## Worked example with crystals of space group I4/mmm and their volume per atom and density

We calculated the volume per atom and density for 14 crystals of space group I4/mmm and collected the results in the table below. The method was PBEsol+D4, and the program was VASP. Unlike the other columns, the mean atomic mass needed no calculation. We worked it out from the formula.

| crystal | volume per atom (Å³) | density (g/cm³) | mean atomic mass (u) |
|---|---|---|---|
| HgTe | 26.41 | 10.32 | 164 |
| Ba2Os | 31.03 | 8.29 | 155 |
| Sb | 25.57 | 7.91 | 122 |
| Sn | 25.87 | 7.62 | 119 |
| In | 24.84 | 7.68 | 115 |
| CuSn3 | 22.01 | 7.92 | 105 |
| Cd3Se | 22.34 | 7.73 | 104 |
| WSi2 | 13.18 | 10.08 | 80 |
| Ga | 16.89 | 6.86 | 70 |
| Cu | 10.95 | 9.64 | 64 |
| MoSi2 | 13.07 | 6.44 | 51 |
| Mg3Te | 22.79 | 3.65 | 50 |
| Al2Cu | 15.38 | 4.23 | 39 |
| TiAl3 | 15.32 | 3.49 | 32 |

- The volume per atom was largest for Ba2Os at 31.03 Å³ and smallest for Cu at 10.95 Å³.
- As a rule, a higher mean atomic mass went along with a larger volume per atom in this table. The rule was a tendency, and it had exceptions.
- Not all crystals followed this. Compared with Mg3Te, WSi2 had a higher mean atomic mass, 80 u against 50 u, and still a smaller volume per atom, 13.18 Å³ against 22.79 Å³.
- The 3 crystals that contain copper had a mean volume per atom of 16.11 Å³. For the other crystals the mean was 21.57 Å³.
- A close look at MoSi2 and Mg3Te was useful. Their mean atomic mass was almost equal, 51 u and 50 u, yet the volume per atom was 13.07 Å³ for MoSi2 and 22.79 Å³ for Mg3Te.